The following table collects distance to the site's neighbours and change in volume per atom for 11 indium-doped crystals. These are calculated values, obtained with MACE-MPA-0 using MACE 0.3.16.

```
crystal     crystal structure                                                                defect  mean distance to neighbours (Å)  change in volume (%)
BeAu                    P2_13                                            In-doped, cell of 32 atoms                             2.74                 1.138
GaAlP2                 Pmc2_1                                            In-doped, cell of 32 atoms                             2.54                 1.594
ZnNiSe2                  R-3m  In-doped, −1.6% biaxial strain in the (0001) plane, cell of 28 atoms                             2.81                 1.464
MgZnCd4Te6                 Cm                                            In-doped, cell of 36 atoms                             2.88                 0.161
Mg3ZnO4                  P3m1                                            In-doped, cell of 32 atoms                             2.11                 2.538
Zn3SeS2                    R3                                            In-doped, cell of 24 atoms                             2.57                 1.879
TiMnO3                    R-3                                            In-doped, cell of 40 atoms                             2.19                 1.033
GeNi2O4                spinel                                            In-doped, cell of 28 atoms                             2.17                 3.318
GeTe                      R3m                                            In-doped, cell of 54 atoms                             3.13                 0.376
Sc2GaN3                 P-3m1                                            In-doped, cell of 24 atoms                             2.29                 0.966
Hf3Si3N8                   C2                                            In-doped, cell of 28 atoms                             2.22                 4.737
```

The distance to the site's neighbours and the change in volume per atom tend to move in opposite directions: where the distance to the site's neighbours is larger, the change in volume per atom is mostly smaller. We should not read too much into this tendency. For In-doped Zn3SeS2 the distance to the site's neighbours is 2.57 Å and for In-doped TiMnO3 it is 2.19 Å, so In-doped Zn3SeS2 has the larger distance to the site's neighbours. Its change in volume per atom, however, is larger, at 1.879 % against 1.033 %. A similar distance to the site's neighbours does not mean a similar change in volume per atom. In-doped TiMnO3 (2.19 Å) and In-doped GeNi2O4 (2.17 Å) show this, with changes in volume per atom of 1.033 % and 3.318 %.